**Calculated Fermi velocity, density of states near the Fermi level and net spin moment per atom for crystals of three elements**

For 7 crystals of three elements, I calculated the Fermi velocity, density of states near the Fermi level and net spin moment per atom with PBE in CP2K 2026.2, and the results are in the table below. All structures had been relaxed beforehand with PBEsol.

```
crystal  structure  mean Fermi velocity (×10⁵ m/s)  DOS within 0.2 eV of the Fermi level (states/eV per atom)  net moment per atom (μB)
CrCoTe2      P-3m1                            4.12                                                        0.4                       1.2
MgFeO2        R-3m                            2.00                                                        0.4                       1.0
Fe2NiPt       Pmmm                            4.39                                                        0.6                       1.6
Fe2PdPt     I4/mmm                            4.52                                                        0.6                       1.7
FeCo2Cu     P4/mmm                            3.63                                                        0.7                       1.5
FeCoNi        Imm2                            2.63                                                        1.0                       1.6
NiCuRh        P3m1                            2.18                                                        1.7                       0.0
```

Broadly speaking, a crystal with a higher Fermi velocity also has a larger net spin moment per atom, but the pattern is not strict. Compare CrCoTe2 with FeCoNi. The Fermi velocity of CrCoTe2 is higher (4.12 ×10⁵ m/s against 2.63 ×10⁵ m/s), and still its net spin moment per atom of 1.2 μB is smaller than that of FeCoNi, which is 1.6 μB. Looking at net spin moment per atom, Fe2PdPt comes out highest at 1.7 μB and NiCuRh lowest at 0.0 μB.